The following table gives the mean nearest-neighbour distance and surface energy for 10 films that contain platinum. Every entry is the result of a PET-MAD-S 1.6 calculation performed with UPET.

| crystal | crystal structure | film | mean nearest-neighbour distance (Å) | surface energy (J/m²) |
|---|---|---|---|---|
| PtPb4(101) | P4/nbm | 4.4 Å | 2.79 | 0.4 |
| PtTe(10-11) | R-3m | 6.8 Å | 2.60 | 0.6 |
| Li2Pt(11-20) | P6/mmm | 8.3 Å | 2.45 | 0.9 |
| Pt2SiGe(010) | P2_1/m | 3.7 Å | 2.44 | 1.0 |
| PdPtSiGe(010) | Pmc2_1 | 6.1 Å | 2.41 | 1.6 |
| Al2Pt(100) | I4/mcm | 9.1 Å | 2.54 | 1.6 |
| PdPt(101) | P4/mmm | 6.8 Å | 2.72 | 1.7 |
| CuPt(11-20) | WC type | 5.5 Å | 2.54 | 2.1 |
| VPt2(001) | Immm | 12.6 Å | 2.68 | 2.2 |
| PtRh(11-20) | R-3m | 5.4 Å | 2.63 | 2.4 |

I can see no clear relation between surface energy and mean nearest-neighbour distance in this table. The surface energy ranges from 0.4 J/m² for PtPb4(101) to 2.4 J/m² for PtRh(11-20).